### The electron affinity and mean nearest-neighbour distance of films with (001) faces from calculation

The table lists the electron affinity and mean nearest-neighbour distance of 7 films with (001) faces, calculated with r2SCAN in GPAW 26.7.0.

| crystal | crystal structure | film | electron affinity (eV) | mean nearest-neighbour distance (Å) |
|---|---|---|---|---|
| BaCl2(001) | Pnma | 4.7 Å | 1.856 | 3.0514 |
| CaSe(001) | rock salt | 5.9 Å | 2.181 | 2.9208 |
| MgS(001) | rock salt | 15.5 Å | 2.225 | 2.5702 |
| CaZnF4(001) | I4_1/a | 5.5 Å | 2.611 | 1.9623 |
| MgC2(001) | I4/mmm | 8.4 Å | 4.085 | 1.5689 |
| AlGaS3(001) | C2/m | 6.8 Å | 4.540 | 2.2423 |
| CsAg2I3(001) | – | 12 Å, Ag at the surface | 5.409 | 3.2056 |

At the top of the electron affinity scale stands CsAg2I3(001) with 5.409 eV, at the bottom BaCl2(001) with 1.856 eV. No consistent trend links the electron affinity to the mean nearest-neighbour distance here.